## A table of computed mean nearest-neighbour distance and surface energy for films with (110) faces that contain silicon

Using PET-OMat-S in UPET, we computed the mean nearest-neighbour distance and surface energy of 18 films with (110) faces that contain silicon. The table summarizes these results.

```
crystal          crystal structure    film  mean nearest-neighbour distance (Å)  surface energy (J/m²)
SiO2(110)                   C222_1  13.0 Å                               1.5930                  1.760
Si2N2O(110)                 Cmc2_1   9.4 Å                               1.6608                  1.868
SiS2(110)                    I-42d   7.6 Å                               2.0776                  0.554
VCoSi(110)            half-Heusler   7.6 Å                               2.2757                  2.521
BeFeNiSi(110)                F-43m   9.5 Å                               2.2994                  2.020
CoSi2(110)                fluorite   7.6 Å                               2.3052                  1.621
VNiSi(110)            half-Heusler   9.6 Å                               2.3226                  2.026
Ni2RuSi6(110)                 Immm  12.7 Å                               2.3263                  1.138
NiPtSi2(110)                  P4mm   4.6 Å                               2.3504                  0.694
CoRuSi2(110)                P4/mmm   4.1 Å                               2.3891                  1.361
Fe3Si(110)                   Fm-3m   7.8 Å                               2.4095                  2.169
Cr3Si(110)                   Fm-3m   6.0 Å                               2.4503                  2.272
Si(110)                   I4_1/amd  11.9 Å                               2.4568                  1.080
ZrSi2(110)                    Cmcm   3.6 Å                               2.4895                  1.733
TiTaSi4(110)                  F222   4.1 Å                               2.4961                  1.754
WSi2(110)                   I4/mmm  11.3 Å                               2.5521                  2.037
TiTaSi2Ge2(110)               F222   8.5 Å                               2.5524                  1.975
MoSiGe(110)                   I4mm   9.3 Å                               2.5875                  1.685
```

- The mean nearest-neighbour distance spans from 1.5930 Å for SiO2(110) to 2.5875 Å for MoSiGe(110).
- The table gives no clear link between the mean nearest-neighbour distance and the surface energy.
- A similar mean nearest-neighbour distance does not imply a similar surface energy here. VCoSi(110) and CoSi2(110) have mean nearest-neighbour distances of 2.2757 Å and 2.3052 Å but surface energies of 2.521 J/m² and 1.621 J/m².